Formation energy, lattice parameter b and lattice parameter c for a set of crystals of space group P1

We calculate the formation energy, lattice parameter b and lattice parameter c of 8 crystals of space group P1 with vdW-DF-C09, using SIESTA, and collect the values in the table below. These results say nothing about whether each crystal can actually be synthesised. Some exist only as computed structures.

| crystal | formation energy (eV/atom) | b (Å) | c (Å) |
|---|---|---|---|
| ZnAg2GeTe2Se2 | -0.114 | 6.006 | 6.95 |
| Li2ZnGeTe2Se2 | -0.592 | 6.134 | 7.01 |
| ZnCu2GeTe2Se2 | -0.120 | 5.848 | 7.11 |
| Si4Ge4Sn3Pb | 0.137 | 7.314 | 7.33 |
| Si4Ge4SnPb3 | 0.216 | 7.483 | 7.48 |
| SrCa3Zn2W2O12 | -2.887 | 5.592 | 7.76 |
| Sr3CaZn2W2O12 | -2.899 | 5.586 | 7.87 |
| GeSnS2 | -0.654 | 5.720 | 10.82 |

Crystals with a higher formation energy tend to have a larger lattice parameter b as well, though the relation is not strict. ZnAg2GeTe2Se2 and Li2ZnGeTe2Se2 go against this tendency: ZnAg2GeTe2Se2 has the higher formation energy (-0.114 eV/atom against -0.592 eV/atom), yet its lattice parameter b is smaller (6.006 Å against 6.134 Å).

Splitting the table, we find a mean formation energy of -1.322 eV/atom for the 5 crystals that contain zinc and of -0.100 eV/atom for the rest. Si4Ge4SnPb3 has the highest formation energy in the table, 0.216 eV/atom, and Sr3CaZn2W2O12 has the lowest, -2.899 eV/atom.